## Calculated effective electron mass and minimum direct gap of crystals of space group P3m1 that contain nitrogen

The values in the table were not taken from experiment but calculated with LDA (VWN) in FLEUR: they gave the effective electron mass and minimum direct gap of 9 crystals of space group P3m1 that contain nitrogen. All crystal structures had been relaxed beforehand with PBEsol. Only the mean atomic mass was independent of the calculations, being fixed by the formula of each crystal.

| crystal | electron mass (mₑ) | minimum direct gap (eV) | mean atomic mass (u) |
|---|---|---|---|
| GaInN2 | 0.06 | 0.369 | 53.1 |
| ScAl2N3 | 1.11 | 2.992 | 23.5 |
| Al2InN3 | 0.21 | 1.216 | 35.1 |
| YAl2InN4 | 0.22 | 1.353 | 39.2 |
| YScN2 | 0.69 | 1.843 | 40.5 |
| Sc3Al2InN6 | 0.39 | 1.278 | 32.3 |
| ScAlInN3 | 0.52 | 2.138 | 38.1 |
| ScInN2 | 0.21 | 1.467 | 46.9 |
| ScGaN2 | 0.22 | 2.295 | 35.7 |

The largest minimum direct gap in the table belonged to ScAl2N3, at 2.992 eV, while GaInN2 had the smallest minimum direct gap, at 0.369 eV. On the whole, the minimum direct gap was larger where the effective electron mass was larger. One exception was YScN2. Its effective electron mass of 0.69 mₑ was larger than the 0.22 mₑ of ScGaN2, but its minimum direct gap of 1.843 eV was smaller than the 2.295 eV of ScGaN2. The 6 crystals that contain indium had a mean minimum direct gap of 1.304 eV, against 2.377 eV for the rest.